Table of effective electron mass and band gap for crystals that contain strontium

For 6 crystals that contain strontium I give here the effective electron mass and band gap. The values come from my own calculations with PBEsol, run in VASP. The structures used here had been relaxed beforehand with LDA, not with the method of the calculations themselves. The mean atomic mass in the table is not a result of the calculations. It follows directly from the formula.

| crystal | electron mass (mₑ) | band gap (eV) | mean atomic mass (u) |
|---|---|---|---|
| Sr2HfPbO6 (I4/m) | 0.41 | 2.63 | 65.69 |
| BaSrHf2O6 (P4/mmm) | 0.45 | 3.64 | 67.79 |
| BaSrTi2O6 (P4/mmm) | 0.54 | 1.82 | 41.67 |
| SrAu2S4 (I4_1/a) | 0.99 | 0.82 | 87.11 |
| SrAu2Se4 (I4_1/a) | 0.63 | 0.36 | 113.92 |
| BaSrZr2O6 (P4/mmm) | 0.47 | 3.29 | 50.34 |

On the whole, the band gap is smaller where the effective electron mass is larger. BaSrHf2O6 has a larger effective electron mass than Sr2HfPbO6 (0.45 mₑ against 0.41 mₑ), yet its band gap is larger: 3.64 eV against 2.63 eV.

The largest effective electron mass in the table belongs to SrAu2S4 (0.99 mₑ), the smallest to Sr2HfPbO6 (0.41 mₑ). In the series BaSrTi2O6 0.54 mₑ, BaSrZr2O6 0.47 mₑ, BaSrHf2O6 0.45 mₑ a single element is replaced by the next one down its group each time, and each replacement lowers the effective electron mass. A mean effective electron mass of 0.49 mₑ for the 3 crystals that contain barium stands against a mean of 0.68 mₑ for all others.